The table below gives the defect formation energy, outward shift of the neighbours and maximum shift of a host atom for 16 tungsten vacancies. All numbers come from PBE+D3(BJ) calculations run in VASP 6.6.1.

```
crystal    crystal structure                                     defect  defect formation energy (eV)  mean outward shift of neighbours (Å)  max. shift of a host atom (Å)
NbWTe2S2               P-6m2                W vacancy, cell of 23 atoms                         2.079                                 -0.10                          0.102
W4TeSe7                   Cm  W vacancy (site 4 of 4), cell of 23 atoms                         3.754                                 -0.06                          0.397
NbW2MoSe8               Pmm2  W vacancy (site 1 of 2), cell of 23 atoms                         4.865                                 -0.04                          0.052
WSeS                      Pm  W vacancy (site 2 of 4), cell of 23 atoms                         5.438                                 -0.01                          0.477
TaWSeS3                 P3m1                W vacancy, cell of 23 atoms                         5.241                                  0.01                          0.130
W3MoSe7S                P3m1  W vacancy (site 3 of 3), cell of 35 atoms                         5.194                                  0.01                          0.130
NbWSeS3                 P3m1                W vacancy, cell of 23 atoms                         5.229                                  0.01                          0.128
TaWSe2S2                P3m1                W vacancy, cell of 23 atoms                         5.234                                  0.01                          0.114
TiWSeS3                 P3m1                W vacancy, cell of 23 atoms                         5.094                                  0.02                          0.407
WMoSe2S2               P-6m2                W vacancy, cell of 23 atoms                         6.303                                  0.02                          0.081
TiWTe2S2               P-6m2                W vacancy, cell of 23 atoms                         5.746                                  0.03                          0.092
W2SeS3                 P-6m2  W vacancy (site 3 of 3), cell of 35 atoms                         6.204                                  0.04                          0.069
TaWS4                  P-6m2                W vacancy, cell of 23 atoms                         6.329                                  0.04                          0.084
NbWS4                  P-6m2                W vacancy, cell of 23 atoms                         6.324                                  0.04                          0.084
TaW3Se4S4               P3m1  W vacancy (next to 6 S), cell of 35 atoms                         5.576                                  0.04                          0.299
WMoO4                  P-6m2                W vacancy, cell of 23 atoms                         5.108                                  0.07                          0.119
```

When the defect formation energy is higher, the outward shift of the neighbours is usually larger too. The trend does not hold for the W vacancy in WMoSe2S2 and the W vacancy in WMoO4. The W vacancy in WMoSe2S2 has a defect formation energy of 6.303 eV, while the W vacancy in WMoO4 has 5.108 eV. However, the W vacancy in WMoSe2S2 has an outward shift of the neighbours of 0.02 Å, which is smaller than the 0.07 Å of the W vacancy in WMoO4.

The W vacancy in WSeS and the W vacancy in TiWSeS3 are another exception. The W vacancy in WSeS has the higher defect formation energy, with 5.438 eV against 5.094 eV. Still, its outward shift of the neighbours of -0.01 Å is smaller than the 0.02 Å of the W vacancy in TiWSeS3. The W vacancy in TaWS4 has a defect formation energy of 6.329 eV. This is the highest defect formation energy in the table. The W vacancy in NbWTe2S2 has the lowest defect formation energy, at 2.079 eV. The 3 crystals that contain tellurium have a mean defect formation energy of 3.860 eV. The other crystals have a mean defect formation energy of 5.549 eV. We consider only neutral defects. Each energy assumes that atoms are exchanged with the pure elements.